## Maximum atomic spin moment and gap between filled and empty levels of point defects in crystals that contain zirconium

The table lists the maximum atomic spin moment and gap between filled and empty levels of 6 point defects in crystals that contain zirconium, calculated with AM05 in VASP. The structures were relaxed beforehand with PBE.

| crystal | crystal structure | defect | max. spin moment of an atom (μB) | gap between filled and empty levels (eV) |
|---|---|---|---|---|
| ZrCd2O4 | spinel | N-doped, cell of 28 atoms | 0.4 | 0.00 |
| ZrSi5N8 | I-4 | N vacancy (next to 3 Si), cell of 27 atoms | 0.2 | 0.08 |
| Zr3HfO8 | Amm2 | Ta-doped, cell of 24 atoms | 0.6 | 0.00 |
| ZrO2 | Ccce | 6.25% N, −3.6% biaxial strain in the (110) plane | 0.4 | 0.11 |
| Zr2HfTiSi4O16 | C2 | Si vacancy (site 1 of 3), cell of 23 atoms | 0.6 | 0.38 |
| Zr3GeO8 | I-42m | Zr vacancy (8-fold site), cell of 23 atoms | 0.5 | 0.00 |

Here the gap between filled and empty levels says little about the maximum atomic spin moment.